Listed below are 6 crystals of space group P-3m1 that contain nickel and their mean nearest-neighbour distance, density and formation energy, each computed in SevenNet with SevenNet-0.

```json
[
  {"crystal": "Fe8CoNi3", "mean nearest-neighbour distance (Å)": 2.390, "density (g/cm³)": 9.1, "formation energy (eV/atom)": 0.000},
  {"crystal": "CoNi2Ge6", "mean nearest-neighbour distance (Å)": 2.451, "density (g/cm³)": 7.2, "formation energy (eV/atom)": -0.211},
  {"crystal": "CoNi2Sn6", "mean nearest-neighbour distance (Å)": 2.691, "density (g/cm³)": 8.0, "formation energy (eV/atom)": -0.163},
  {"crystal": "CoNi2Si6", "mean nearest-neighbour distance (Å)": 2.314, "density (g/cm³)": 4.8, "formation energy (eV/atom)": -0.419},
  {"crystal": "NiRu2", "mean nearest-neighbour distance (Å)": 2.610, "density (g/cm³)": 11.1, "formation energy (eV/atom)": 0.130},
  {"crystal": "AlNi3", "mean nearest-neighbour distance (Å)": 2.463, "density (g/cm³)": 7.2, "formation energy (eV/atom)": -0.194}
]
```

In general, the density is higher where the formation energy is higher.